**Table of maximum atomic spin moment and Young's modulus for crystals that contain copper**

We look at 6 crystals that contain copper. The table gives their maximum atomic spin moment and Young's modulus. The values were calculated in the unnamed code with r2SCAN.

\begin{tabular}{lrr}
\hline
crystal & max. spin moment of an atom (μB) & Young's modulus (GPa) \\
\hline
FeCu3Se4 (P-43m) & 3.145 & 45.13 \\
FeCu3Se2S2 (Cmm2) & 3.031 & 52.64 \\
ErYCu2 (Heusler) & 2.869 & 96.22 \\
ZrCu (CsCl type) & 0.395 & 104.57 \\
GaCoCuRu (P4mm) & 1.447 & 205.12 \\
Ni7Cu (Fm-3m) & 0.806 & 256.54 \\
\hline
\end{tabular}

Sort the crystals by Young's modulus. The maximum atomic spin moment then mostly falls. So a higher Young's modulus tends to mean a smaller maximum atomic spin moment. Compare GaCoCuRu and ZrCu. The Young's modulus is higher for GaCoCuRu, 205.12 GPa against 104.57 GPa. Still, the maximum atomic spin moment of GaCoCuRu is larger, 1.447 μB against 0.395 μB.